Maximum atomic spin moment and mean nearest-neighbour distance across a set of films with (10-10) faces

The table below lists the calculated maximum atomic spin moment and mean nearest-neighbour distance of 13 films with (10-10) faces, obtained with PBE in VASP.

```
crystal,crystal structure,film,max. spin moment of an atom (μB),mean nearest-neighbour distance (Å)
Zn3CuO4(10-10),–,"11 Å, Cu at the surface",0.4,1.94
FeTe(10-10),NiAs type,10.7 Å,2.3,2.57
MnTe(10-10),NiAs type,14.6 Å,3.9,2.82
Co2Rh(10-10),CdI2 type,4.5 Å,2.0,2.42
CrSe(10-10),NiAs type,13.1 Å,3.7,2.64
Ni2Pd(10-10),CdI2 type,9.1 Å,0.8,2.46
MnSb(10-10),NiAs type,10.6 Å,3.4,2.72
MnCrSe2(10-10),P-3m1,13.2 Å,4.0,2.61
CoRu(10-10),P-3m1,9.2 Å,1.8,2.48
MnNiTe2(10-10),P-3m1,14.1 Å,3.8,2.67
Mn3Zn3Te4Se2(10-10),–,"11 Å, Se at the surface",4.2,2.78
FeSe(10-10),NiAs type,9.9 Å,2.6,2.44
Ni3Cu(10-10),–,"9 Å, Cu at the surface",0.6,2.48
```

Looking down the table, the crystals with a larger mean nearest-neighbour distance mostly show a larger maximum atomic spin moment as well. MnSb(10-10) does not fit this tendency: its mean nearest-neighbour distance is larger than that of MnCrSe2(10-10) (2.72 Å against 2.61 Å), yet its maximum atomic spin moment is smaller (3.4 μB against 4.0 μB). Likewise, the mean nearest-neighbour distance of Ni3Cu(10-10) (2.48 Å) is larger than that of Co2Rh(10-10) (2.42 Å), even though the maximum atomic spin moment of Ni3Cu(10-10) is smaller: 0.6 μB against 2.0 μB. The largest mean nearest-neighbour distance in the table belongs to MnTe(10-10) (2.82 Å), and the smallest to Zn3CuO4(10-10) (1.94 Å).